**Summary of band gaps across crystals of space group I-4**

I've put the band gaps of 10 crystals of space group I-4 into the table below. The figures come from rev-vdW-DF2 calculations run in VASP. I should mention that the crystal structures were relaxed beforehand with r2SCAN, not with the method used here. The mean atomic mass follows from the formula alone and needs no calculation of this kind.

| crystal | mean atomic mass (u) | band gap (eV) |
|---|---|---|
| Sc2TaNbO8 | 40.98 | 3.36 |
| Sc2TaVO8 | 37.48 | 2.43 |
| Sc2TaBiO8 | 50.65 | 1.62 |
| GaInCu2S4 | 54.98 | 0.42 |
| GaInCu2Te4 | 102.75 | 0.16 |
| GaInCu2Se4 | 78.44 | 0.00 |
| ZnHg4Te4Se | 145.71 | 0.00 |
| CdHg4Te4Se | 150.41 | 0.00 |
| MgHg4Te4Se | 141.60 | 0.00 |
| Cu2ZnSnSe4 | 78.38 | 0.00 |

Broadly, the higher the mean atomic mass, the smaller the band gap, though the rule is not strict. GaInCu2Te4 goes against this: its mean atomic mass is higher than that of Cu2ZnSnSe4 (102.75 u against 78.38 u), yet its band gap is larger (0.16 eV against 0.00 eV). Split the table into the 3 crystals that contain oxygen and the rest, and the mean band gap is 2.47 eV in the first group and 0.08 eV in the second.

Bear in mind that these calculations say nothing about whether every one of these crystals can be made. Some are known only as predictions.